### Formation energy and mean nearest-neighbour distance of crystals of space group Pmm2 that contain silicon

For 8 crystals of space group Pmm2 that contain silicon, the formation energy and mean nearest-neighbour distance are given in the following table. The values were obtained from calculations with revPBE in SIESTA 5.4.2. The column of mean atomic mass was not produced by the calculations. It is simply worked out from the formula.

```
crystal      formation energy (eV/atom)  mean nearest-neighbour distance (Å)  mean atomic mass (u)
Zr3HfTi4Si8                     −0.4985                                2.671                  54.3
Zr3Ti4NbSi8                     −0.4847                                2.656                  48.9
Zr3Ti4TaSi8                     −0.4709                                2.654                  54.4
Ti2W2Si3Ge                      −0.2168                                2.632                  77.5
Zr3Ti4MoSi8                     −0.4430                                2.626                  49.1
Zr3Ti4VSi8                      −0.4644                                2.623                  46.3
TaWSiN                          −0.1850                                2.315                 101.7
WMoSiN                          −0.1032                                2.285                  80.5
```

As a rule, crystals with a higher formation energy are seen to have a smaller mean nearest-neighbour distance, although there are exceptions. An exception to this tendency is formed by Ti2W2Si3Ge and Zr3Ti4VSi8. The formation energy of Ti2W2Si3Ge is higher (−0.2168 eV/atom against −0.4644 eV/atom), yet its mean nearest-neighbour distance (2.632 Å) is larger than that of Zr3Ti4VSi8 (2.623 Å).

A single element is replaced by the next one down its group in the series Zr3Ti4VSi8 2.623 Å, Zr3Ti4NbSi8 2.656 Å, Zr3Ti4TaSi8 2.654 Å. Here the mean nearest-neighbour distance does not change in one direction throughout. The mean nearest-neighbour distance ranges from 2.285 Å for WMoSiN to 2.671 Å for Zr3HfTi4Si8.